### Survey of crystals of space group P2/c: density and volume per atom

This table gives calculated density and volume per atom for 9 crystals of space group P2/c. The method is PBE, and the program is CP2K 2026.2. The mean atomic mass in the table follows from the formula alone and needs no calculation.

```
crystal   density (g/cm³)  mean atomic mass (u)  volume per atom (Å³)
PdSn2Pb2              9.2                   152                  27.2
HfWSi4                8.8                    79                  14.9
HfTaSi4               8.5                    79                  15.4
LaTaO4                7.6                    64                  14.0
ZrHfSi4               6.4                    64                  16.4
HfTiSi4               6.1                    56                  15.2
YTaO4                 7.4                    56                  12.5
ScTaO4                6.8                    48                  11.8
TaAlO4                7.4                    45                  10.2
```

PdSn2Pb2 has the highest density in the table, 9.2 g/cm³, and HfTiSi4 has the lowest, at 6.1 g/cm³. The mean atomic mass and the density tend to rise together: a higher mean atomic mass usually comes with a higher density. The tendency does not hold for ZrHfSi4 and TaAlO4. The mean atomic mass of ZrHfSi4 is higher (64 u against 45 u), but its density is lower (6.4 g/cm³ against 7.4 g/cm³). Although ZrHfSi4 has the heavier atoms, it is the less dense of the two. Its atoms take up more room, 16.4 Å³ against 10.2 Å³ for TaAlO4, and that is the reason.